Poisson's ratio and volume per atom across crystals that contain tellurium

The table below lists the Poisson's ratio and volume per atom of 15 crystals that contain tellurium, calculated with PET-MAD-S 1.6+D3(BJ) in UPET 0.3.1.

```json
[
  {"crystal": "Zn2Cd4TeS5", "structure": "C2", "Poisson's ratio": 0.357, "volume per atom (Å³)": 24.275},
  {"crystal": "Ga3Te2S", "structure": "C2/m", "Poisson's ratio": 0.232, "volume per atom (Å³)": 28.295},
  {"crystal": "CdCu4HgSn2Te8", "structure": "Amm2", "Poisson's ratio": 0.357, "volume per atom (Å³)": 29.780},
  {"crystal": "InAgTeSe", "structure": "I2_12_12_1", "Poisson's ratio": 0.373, "volume per atom (Å³)": 30.266},
  {"crystal": "GaTlGe2Te2", "structure": "R3m", "Poisson's ratio": 0.259, "volume per atom (Å³)": 29.611},
  {"crystal": "Mo4Te2SeS5", "structure": "Pm", "Poisson's ratio": 0.249, "volume per atom (Å³)": 20.047},
  {"crystal": "BeTe", "structure": "wurtzite", "Poisson's ratio": 0.232, "volume per atom (Å³)": 22.274},
  {"crystal": "AlCdAgHgTe4", "structure": "I-4", "Poisson's ratio": 0.363, "volume per atom (Å³)": 32.361},
  {"crystal": "AlCuTeS", "structure": "P-4", "Poisson's ratio": 0.314, "volume per atom (Å³)": 22.161},
  {"crystal": "Bi4TeSe3S2", "structure": "Cm", "Poisson's ratio": 0.251, "volume per atom (Å³)": 28.618},
  {"crystal": "GaInTeSe", "structure": "P-6m2", "Poisson's ratio": 0.254, "volume per atom (Å³)": 29.732},
  {"crystal": "Cd2Hg2Te3Se", "structure": "Cm", "Poisson's ratio": 0.385, "volume per atom (Å³)": 33.214},
  {"crystal": "In4TeS3", "structure": "Pm", "Poisson's ratio": 0.251, "volume per atom (Å³)": 25.829},
  {"crystal": "BiSb3Te5Se", "structure": "Cm", "Poisson's ratio": 0.255, "volume per atom (Å³)": 32.488},
  {"crystal": "Mo4TeSeS6", "structure": "Pm", "Poisson's ratio": 0.217, "volume per atom (Å³)": 19.037}
]
```

On the whole, the volume per atom follows the Poisson's ratio. Where the Poisson's ratio is higher, the volume per atom is usually larger too. Not every pair follows it, however. For Zn2Cd4TeS5 the Poisson's ratio is 0.357 and for GaInTeSe it is 0.254, so Zn2Cd4TeS5 has the higher Poisson's ratio, but its volume per atom of 24.275 Å³ is smaller than the 29.732 Å³ found for GaInTeSe. Another departure from the trend appears with AlCuTeS and Bi4TeSe3S2. Although the Poisson's ratio of AlCuTeS is higher (0.314 compared with 0.251 for Bi4TeSe3S2), its volume per atom (22.161 Å³) is smaller than that of Bi4TeSe3S2 (28.618 Å³). Taking only the 7 crystals that contain sulfur, the volume per atom averages 24.037 Å³, whereas the others average 29.966 Å³. Of the crystals in the table, Cd2Hg2Te3Se has the largest volume per atom, at 33.214 Å³, and Mo4TeSeS6 has the smallest, at 19.037 Å³.